We calculated the bulk modulus, volume per atom and shear modulus of 11 crystals of space group Pmmm with PET-OMat-S, using UPET 0.3.1. The table shows the results.

```
crystal	bulk modulus (GPa)	volume per atom (Å³)	shear modulus (GPa)
Hg2Sn2TeS3	50.9	25.3	19.37
MnFe2Co	81.9	11.2	63.88
Zr3Hf	85.7	23.0	30.86
MnFe2Ni3	97.0	11.4	62.57
ZrTiSi2	114.7	16.5	34.13
BaSrZrMnO6	136.8	13.5	92.74
Al2GaInNi4	141.3	13.0	50.18
MnNiPdPt	154.8	13.9	73.78
TiTaSi2	155.1	15.3	69.03
NbV3Si4	167.2	13.8	66.40
CoNiMo2	238.4	13.0	102.61
```

Crystals with a higher shear modulus mostly have a higher bulk modulus as well. MnFe2Co and ZrTiSi2 break the pattern. The shear modulus is 63.88 GPa for MnFe2Co and 34.13 GPa for ZrTiSi2, yet the bulk modulus of MnFe2Co, 81.9 GPa, is lower than the 114.7 GPa of ZrTiSi2. Among these crystals, the shear modulus is highest for CoNiMo2 (102.61 GPa) and lowest for Hg2Sn2TeS3 (19.37 GPa).